Volume per atom and density of crystals of space group P6/mmm

We ran MACE-MPA-0 calculations in MACE 0.3.16 on 10 crystals of space group P6/mmm, and what you see in the table are the resulting volume per atom and density. The mean atomic mass isn't something we calculated. It follows directly from the formula.

```
crystal   mean atomic mass (u)  volume per atom (Å³)  density (g/cm³)
TlSb2                   149.30                  29.8            8.326
In                      114.82                  28.0            6.797
BaSrPt10                181.31                  19.6           15.379
LaRu3As2                 98.66                  17.8            9.222
ScP2                     35.63                  16.7            3.552
YCo3Ir2                 108.36                  15.5           11.640
TiGa2                    62.44                  15.3            6.780
SrB2                     36.41                  13.9            4.353
TiCu2                    58.32                  13.6            7.133
TiB2                     23.16                   8.5            4.500
```

Now compare mean atomic mass with density: crystals with a higher mean atomic mass mostly have a higher density too. If you compare TlSb2 with YCo3Ir2, it goes against the trend. TlSb2 has the higher mean atomic mass (149.30 u against 108.36 u), and still its density (8.326 g/cm³) is lower than that of YCo3Ir2 (11.640 g/cm³).

So TlSb2 has heavier atoms than YCo3Ir2 and is still less dense. Density is the mean atomic mass divided by the volume per atom, and the volume per atom of TlSb2, 29.8 Å³, is well above the 15.5 Å³ of YCo3Ir2. That explains it. There is another exception in In and LaRu3As2. Of the two, In has the higher mean atomic mass, 114.82 u against 98.66 u, yet its density is lower than that of LaRu3As2: 6.797 g/cm³ compared with 9.222 g/cm³. Although the atoms of In are heavier, it is the less dense of the two. The reason is that they take up more room: 28.0 Å³ per atom against 17.8 Å³ for LaRu3As2, and density is mean atomic mass divided by volume per atom. For density, the two ends are BaSrPt10 at 15.379 g/cm³ and ScP2 at 3.552 g/cm³.